For 8 crystals with the rutile structure, the mean nearest-neighbour distance, lattice parameter c and band gap were calculated with PBE+D4, using CP2K, and are given below.

| crystal | mean nearest-neighbour distance (Å) | c (Å) | band gap (eV) |
|---|---|---|---|
| LaH2 | 2.2803 | 4.075 | 0.0 |
| HgF2 | 2.1599 | 4.021 | 0.9 |
| CdF2 | 2.2406 | 3.581 | 2.9 |
| ZnF2 | 2.0475 | 3.192 | 3.5 |
| MgH2 | 1.9231 | 2.998 | 3.7 |
| SiO2 | 1.7690 | 2.690 | 5.2 |
| MgF2 | 2.0137 | 3.138 | 6.6 |
| CaF2 | 2.2758 | 3.619 | 6.7 |

In most cases, a larger mean nearest-neighbour distance went with a larger lattice parameter c. The tendency did not hold for CdF2 and HgF2. CdF2 had a mean nearest-neighbour distance of 2.2406 Å and a lattice parameter c of 3.581 Å, while HgF2 had 2.1599 Å and 4.021 Å, so the larger mean nearest-neighbour distance came with the smaller lattice parameter c. The largest lattice parameter c in the table, 4.075 Å, was found for LaH2. The smallest, 2.690 Å, was found for SiO2.